**Table of volume per atom and density of states near the Fermi level for crystals that contain vanadium**

The values of volume per atom and density of states near the Fermi level in this table are calculated, not measured. They come from OFR2 runs in VASP 6.6.1 for 9 crystals that contain vanadium.

\begin{tabular}{lrr}
\hline
crystal & volume per atom (Å³) & DOS within 0.2 eV of the Fermi level (states/eV per atom) \\
\hline
MgVN2 (P6\_3/mmc) & 9.04 & 0.2 \\
V2CrFe (Heusler) & 11.61 & 0.4 \\
V2FeMo (Heusler) & 12.72 & 0.5 \\
Ti3VN4 (Pm-3m) & 9.27 & 0.6 \\
VRh3 (Cu3Au type) & 13.31 & 0.6 \\
V2In (I4/mmm) & 15.65 & 0.7 \\
VAu3 (Cu3Au type) & 16.72 & 0.8 \\
V3Cu (Pm-3n) & 12.69 & 1.4 \\
V3Pd (Pm-3n) & 13.49 & 1.6 \\
\hline
\end{tabular}

Crystals with a higher density of states near the Fermi level mostly have a larger volume per atom as well. The tendency has exceptions. Compare V3Cu with VRh3. The density of states near the Fermi level of V3Cu is higher, at 1.4 states/eV per atom versus 0.6 states/eV per atom. Its volume per atom, at 12.69 Å³ versus 13.31 Å³, is smaller all the same.